Computed densities for a set of crystals of three elements

Here the calculated densities are shown for 12 crystals of three elements. The values come from MACE-MPA-0 calculations carried out in MACE. The mean atomic mass in the table is not a result of the calculations. It follows directly from the chemical formula.

| crystal | mean atomic mass (u) | density (g/cm³) |
|---|---|---|
| InCuO (P4_322) | 64.8 | 6.12 |
| YZrPt2 (Amm2) | 142.6 | 11.32 |
| AlCu6Ir (R-3m) | 75.1 | 9.86 |
| MnIn2O4 (spinel) | 49.8 | 6.02 |
| TiAl2Cu (P4/mmm) | 41.3 | 4.70 |
| Pt7SiGe (P3m1) | 162.9 | 17.13 |
| Zr3SnO8 (Immm) | 43.4 | 5.45 |
| GaInP2 (Pmn2_1) | 61.6 | 4.31 |
| ZnBeSe2 (P-4m2) | 58.1 | 4.71 |
| ZrTiO4 (P2_1/c) | 33.8 | 4.71 |
| GaRu2P (P2_1) | 75.7 | 9.14 |
| ZnSiP2 (P4/mmm) | 38.9 | 4.18 |

Across most of the table, the crystals with a higher density are also the ones with a higher mean atomic mass. This does not hold for Zr3SnO8 and GaInP2. Although Zr3SnO8 has the higher density of the two (5.45 g/cm³ against 4.31 g/cm³), its mean atomic mass is lower, at 43.4 u against 61.6 u.

Comparing GaInP2 with Zr3SnO8, the heavier atoms alone would suggest a higher density for GaInP2. Its atoms, however, take up more room, at 23.740 Å³ per atom compared with 13.210 Å³. As density equals mean atomic mass over volume per atom, this makes GaInP2 the less dense crystal. Looking at the density column, Pt7SiGe comes out on top with 17.13 g/cm³ and ZnSiP2 at the bottom with 4.18 g/cm³.